### Effective hole mass and band gap for a set of crystals of three elements

Calculations with rSCAN in VASP 6.6.1 were carried out for 12 crystals of three elements, and the resulting effective hole mass and band gap are tabulated below.

| crystal | structure | hole mass (mₑ) | band gap (eV) |
|---|---|---|---|
| CdSnP2 | P-4m2 | 0.1 | 0.3 |
| YSc2N3 | P-3m1 | 0.4 | 0.3 |
| In4AsP3 | Cm | 0.2 | 0.8 |
| HfNiSi | half-Heusler | 0.6 | 0.8 |
| Ga4As3P | Cm | 0.1 | 1.2 |
| MgSiP2 | I-42d | 0.4 | 1.6 |
| CdGeO3 | R-3c | 1.9 | 1.8 |
| LaTeF | P6_3mc | 0.9 | 1.8 |
| LiGaTe2 | I-42d | 0.4 | 2.1 |
| Ba4CaO5 | I4/m | 1.0 | 2.5 |
| GaAlN2 | P3m1 | 0.7 | 3.4 |
| MgSiO3 | R3c | 1.8 | 6.4 |

For the 3 crystals that contain oxygen, the band gap averages 3.6 eV. The remaining crystals average 1.4 eV. As a rule, though not without exceptions, the effective hole mass is larger for those crystals whose band gap is larger. Exceptions do occur. For Ga4As3P, a band gap of 1.2 eV is found together with an effective hole mass of 0.1 mₑ, and for YSc2N3, a band gap of 0.3 eV together with an effective hole mass of 0.4 mₑ. Thus Ga4As3P has the larger band gap, but its effective hole mass is smaller.